### Calculated gap between filled and empty levels and defect formation energy of point defects in crystals that contain gallium

This table holds calculated values of the gap between filled and empty levels and defect formation energy for 7 point defects in crystals that contain gallium. All calculations used PBEsol and were run in the unnamed code.

<table>
<tr><th>crystal</th><th>crystal structure</th><th>defect</th><th>gap between filled and empty levels (eV)</th><th>defect formation energy (eV)</th></tr>
<tr><td>GaIn4P5</td><td>R3m</td><td>In interstitial, cell of 31 atoms</td><td>0.00</td><td>2.67</td></tr>
<tr><td>AlGaInP3</td><td>C2</td><td>Ga vacancy (site 1 of 2), cell of 35 atoms</td><td>0.00</td><td>4.20</td></tr>
<tr><td>Ga3Sb2As</td><td>Imm2</td><td>Sb interstitial, cell of 31 atoms</td><td>0.00</td><td>2.82</td></tr>
<tr><td>Ga2SbAs</td><td>P-4m2</td><td>Sb-on-As antisite, cell of 32 atoms</td><td>0.03</td><td>0.37</td></tr>
<tr><td>GaInS2</td><td>–</td><td>In vacancy, sheet, cell of 35 atoms</td><td>0.11</td><td>2.69</td></tr>
<tr><td>GaBAs2</td><td>R3m</td><td>As-on-Ga antisite, cell of 28 atoms</td><td>0.26</td><td>1.89</td></tr>
<tr><td>GaInO3</td><td>Cm</td><td>Ga-on-In antisite (6-fold site), cell of 30 atoms</td><td>1.26</td><td>−0.74</td></tr>
</table>

In most cases, the crystal with the higher defect formation energy has the smaller gap between filled and empty levels. Compare the In vacancy in GaInS2 and the In interstitial in GaIn4P5: the In vacancy in GaInS2 has a higher defect formation energy, 2.69 eV against 2.67 eV, and still its gap between filled and empty levels of 0.11 eV is larger than the 0.00 eV of the In interstitial in GaIn4P5.

Only neutral defects are considered, and any atom added or removed is exchanged with its pure element.